Calculated minimum direct gap and density across crystals of space group P3m1

In what follows, 12 crystals of space group P3m1 are compared by their minimum direct gap and density, all calculated with LAK in VASP.

| crystal | minimum direct gap (eV) | density (g/cm³) |
|---|---|---|
| Al2GaN3 | 3.82 | 4.20 |
| GaBPN | 1.03 | 4.30 |
| Si3Ge2Sn | 0.50 | 3.98 |
| CaMg2BiP | 1.13 | 4.19 |
| SnC | 1.27 | 6.56 |
| ScAlInN3 | 2.88 | 5.77 |
| Si3Ge | 1.52 | 3.07 |
| Al3BN4 | 5.10 | 3.25 |
| In2BN3 | 0.61 | 6.05 |
| CaZnO2 | 2.11 | 3.77 |
| GeC | 3.67 | 5.67 |
| AlGaInN3 | 1.42 | 5.50 |

Within this set, knowing the density gives no clear indication of the minimum direct gap. The 3 crystals that contain indium have a mean density of 5.77 g/cm³, the others one of 4.33 g/cm³.